**Calculated minimum direct gap and ionisation energy for films that contain arsenic**

Each row is one of 7 films that contain arsenic. The minimum direct gap and ionisation energy come from calculations with PBE+D3. The program was VASP 6.6.1. Structural relaxation was done first, with r2SCAN, not with the method used for the values here.

```
crystal          crystal structure    film  minimum direct gap (eV)  ionisation energy (eV)
KHgAs(11-20)              P6_3/mmc   9.0 Å                     0.76                    3.82
AlIn2SbAs2(100)               Imm2   6.5 Å                     0.69                    4.86
Al2GaSbAs2(100)              I-4m2   8.4 Å                     1.03                    4.86
In2AsP(001)                  P2_13  11.1 Å                     0.55                    4.91
AlGa2As3(010)                 Imm2  12.1 Å                     1.35                    5.07
KAg2AsO4(100)                I-42m  14.7 Å                     0.52                    5.24
GaB2As3(100)                  Imm2   3.6 Å                     1.51                    5.25
```

Knowing the minimum direct gap of a crystal here does not help to guess its ionisation energy. GaB2As3(100) has the largest minimum direct gap in the table, at 1.51 eV. KAg2AsO4(100) has the smallest minimum direct gap, at 0.52 eV.